SevenNet-0 calculations in SevenNet gave the mean nearest-neighbour distance and surface energy listed here for 9 films that contain strontium.

<table>
<tr><th>crystal</th><th>crystal structure</th><th>film</th><th>mean nearest-neighbour distance (Å)</th><th>surface energy (J/m²)</th></tr>
<tr><td>SrFe2As2(100)</td><td>I4/mmm</td><td>6.0 Å</td><td>2.47</td><td>1.140</td></tr>
<tr><td>Sr2TiO4(100)</td><td>I4/mmm</td><td>5.8 Å</td><td>2.10</td><td>1.032</td></tr>
<tr><td>SrS(110)</td><td>rock salt</td><td>16.9 Å</td><td>2.96</td><td>0.770</td></tr>
<tr><td>Sr2ZnCu2S2O2(100)</td><td>I4/mmm</td><td>7.9 Å</td><td>2.25</td><td>0.609</td></tr>
<tr><td>SrCu2As2(100)</td><td>I4/mmm</td><td>8.3 Å</td><td>2.56</td><td>0.558</td></tr>
<tr><td>SrSi2(110)</td><td>I4_1/amd</td><td>4.7 Å</td><td>2.62</td><td>0.525</td></tr>
<tr><td>Sr4As2O(100)</td><td>I4/mmm</td><td>4.8 Å</td><td>2.72</td><td>0.459</td></tr>
<tr><td>BaSrI2F2(010)</td><td>P2_1/m</td><td>6.8 Å</td><td>2.68</td><td>0.261</td></tr>
<tr><td>SrBi3(111)</td><td>Cu3Au type</td><td>8.6 Å</td><td>3.41</td><td>0.226</td></tr>
</table>

The largest mean nearest-neighbour distance belongs to SrBi3(111) at 3.41 Å, the smallest mean nearest-neighbour distance to Sr2TiO4(100) at 2.10 Å. Surface energy and mean nearest-neighbour distance mostly run opposite: a higher surface energy usually comes with a smaller mean nearest-neighbour distance. SrS(110) goes against this: its surface energy is higher than that of SrSi2(110) (0.770 J/m² against 0.525 J/m²), yet its mean nearest-neighbour distance is larger (2.96 Å against 2.62 Å).